Calculated lattice parameter c, lattice parameter b and volume per atom of crystals of space group Fmm2 that contain arsenic

For 6 crystals of space group Fmm2 that contain arsenic, the lattice parameter c, lattice parameter b and volume per atom were calculated with Quantum ESPRESSO at the PBE level. The results are given in the table. The mean atomic mass is not a result of the calculations but follows directly from the chemical formula.

```
crystal	c (Å)	b (Å)	volume per atom (Å³)	mean atomic mass (u)
Be6BiAsP2	10.959	7.547	15.136	39.99
Al3SbAs2P2	11.212	8.706	24.261	51.81
Al3GaAs2P2	11.246	7.948	22.195	45.31
Al3InAs2P2	11.435	8.108	23.416	50.94
Li2Ag2Sn2SbAs3	12.151	9.093	24.749	81.36
Li2Ag2Sn2Sb3As	12.460	9.413	27.120	90.72
```

The lattice parameter c and the lattice parameter b are found to rise together in most cases. Al3GaAs2P2 goes against this: its lattice parameter c is larger than that of Al3SbAs2P2 (11.246 Å against 11.212 Å), yet its lattice parameter b is smaller (7.948 Å against 8.706 Å).